Crystals of two elements: mean nearest-neighbour distance and maximum zone-centre phonon frequency without LO shift

For 9 crystals of two elements, we calculated the mean nearest-neighbour distance and maximum zone-centre phonon frequency without LO shift. The calculations used PET-OMat-S and were carried out in UPET.

| crystal | structure | mean nearest-neighbour distance (Å) | max. phonon at Γ, no LO shift (cm⁻¹) |
|---|---|---|---|
| HfC | rock salt | 2.32 | 367.9 |
| LaGe2 | P6/mmm | 2.84 | 179.5 |
| Nb3Pt | Pm-3n | 2.68 | 293.1 |
| Ta5P6 | P6_3/mcm | 2.51 | 405.9 |
| AlP | zinc blende | 2.38 | 427.3 |
| CoRu4 | P-3m1 | 2.60 | 262.4 |
| CrCo2 | I4/mmm | 2.46 | 274.7 |
| SrBi2 | Cmcm | 3.36 | 123.9 |
| Fe3Te4 | C2/m | 2.56 | 249.6 |

There is a clear tendency here. The mean nearest-neighbour distance is usually smaller when the maximum zone-centre phonon frequency without LO shift is higher. Nb3Pt and Fe3Te4 go against this tendency. Nb3Pt has the higher maximum zone-centre phonon frequency without LO shift, 293.1 cm⁻¹ against 249.6 cm⁻¹. Yet its mean nearest-neighbour distance is larger, 2.68 Å against 2.56 Å. SrBi2 has the largest mean nearest-neighbour distance in the table. The smallest belongs to HfC.